**Effective electron mass, band gap and effective hole mass of crystals that contain tin from calculation**

The effective electron mass, band gap and effective hole mass in this table belong to 11 crystals that contain tin and result from calculations with AM05 in VASP 6.6.1. Before these calculations, another method, r2SCAN, relaxed the structures. The formula alone fixes the mean atomic mass, so this column does not come from the calculations.

```
crystal     structure  electron mass (mₑ)  mean atomic mass (u)  band gap (eV)  hole mass (mₑ)
Ge4SnTe5           Cm               0.229                104.72           0.34           0.194
HfSnS4           Imma               0.202                 70.91           0.38           0.704
MgAg2SnS4       I-42m               0.149                 60.87           0.60           0.357
SnAs2H5CI3       Amm2               0.459                 55.53           0.72           0.824
SnH5CI3N2        Amm2               0.251                 45.37           0.81           0.122
SrAl2SnO6       I-42m               0.320                 35.63           0.95           1.174
WSnO5              C2               1.243                 54.65           2.23           3.020
Ba2ZrSnO6      P4/mmm               0.314                 58.06           2.29           1.291
ZrSnPb2O6        P4mm               0.370                 72.03           2.32           1.110
Si2Ge3SnN8         Pm               0.325                 36.06           2.32           1.408
MgTiZnSnO6         R3               0.968                 35.23           2.81           1.492
```

Of all entries, WSnO5 shows the largest effective hole mass (3.020 mₑ) and SnH5CI3N2 the smallest (0.122 mₑ). As the effective hole mass rises, the effective electron mass tends to rise too. Ba2ZrSnO6 does not fit this tendency: its effective hole mass is larger than that of SnAs2H5CI3 (1.291 mₑ against 0.824 mₑ), yet its effective electron mass is smaller, 0.314 mₑ against 0.459 mₑ. Averaged over the 5 crystals that contain oxygen, the effective hole mass comes to 1.617 mₑ. The other crystals give a mean of 0.601 mₑ.